For 12 crystals that contain cadmium, we calculated Poisson's ratios with PBE in VASP. The results are in the table. The column with mean atomic mass needs no calculation. The formula fixes it.

| crystal | Poisson's ratio | mean atomic mass (u) |
|---|---|---|
| Li4Zn3CdP4 (P-43m) | 0.20 | 38.4 |
| Ca2ZnCdSe4 (P4/mmm) | 0.27 | 71.7 |
| MgCd2Se2S (P-3m1) | 0.28 | 73.2 |
| PrMg2Cd (Heusler) | 0.29 | 75.5 |
| ScInCdSe4 (P222) | 0.32 | 84.0 |
| MgCd3 (P-6m2) | 0.40 | 90.4 |
| Zn2Cd3TeSe4 (Cm) | 0.33 | 91.1 |
| Cd3Te2S (I-4m2) | 0.34 | 104.1 |
| MgCd2Te3 (P6_3mc) | 0.34 | 105.3 |
| CdPb2Se3 (P-3m1) | 0.33 | 127.3 |
| CdHg3Se4 (P-43m) | 0.35 | 128.8 |
| CdHg2Te2Se (P3m1) | 0.34 | 141.3 |

In most cases, the crystal with the higher mean atomic mass also has the higher Poisson's ratio. CdPb2Se3 is an exception. Its mean atomic mass is higher than that of MgCd3 (127.3 u against 90.4 u), but its Poisson's ratio is lower (0.33 against 0.40). The mean Poisson's ratio is 0.27 for the 3 crystals that contain zinc and 0.33 for the rest.